# Calculated band gaps of crystals of space group P4/mmm that contain oxygen

Here we collect calculated band gaps for 9 crystals of space group P4/mmm that contain oxygen. The calculations used PBE and were run in VASP 6.6.1. Before these calculations, the structures were relaxed with a different method, PBEsol. No calculation was needed for the mean atomic mass, since it follows from the formula.

| crystal | band gap (eV) | mean atomic mass (u) |
|---|---|---|
| VPb2BiO6 | 0.0 | 77.0 |
| Sr2HgPdO4 | 0.0 | 68.3 |
| BaGeSO2 | 0.0 | 54.8 |
| BaTiSO2 | 0.6 | 49.9 |
| SrZr2SnO6 | 2.9 | 48.5 |
| ReMoO6 | 0.0 | 47.3 |
| BaZrGa2O6 | 1.6 | 46.4 |
| Ca2ZrHfO6 | 3.5 | 44.6 |
| Y2ScAlO6 | 2.4 | 34.6 |

The mean atomic mass and the band gap tend to move in opposite directions here: a higher mean atomic mass usually comes with a smaller band gap. The trend does not hold for BaTiSO2 and ReMoO6. The mean atomic mass is 49.9 u for BaTiSO2 and 47.3 u for ReMoO6, while the band gap is 0.6 eV and 0.0 eV respectively, so the band gap of BaTiSO2 is larger.

The band gaps here come from PBE, which usually gives smaller values than measurement.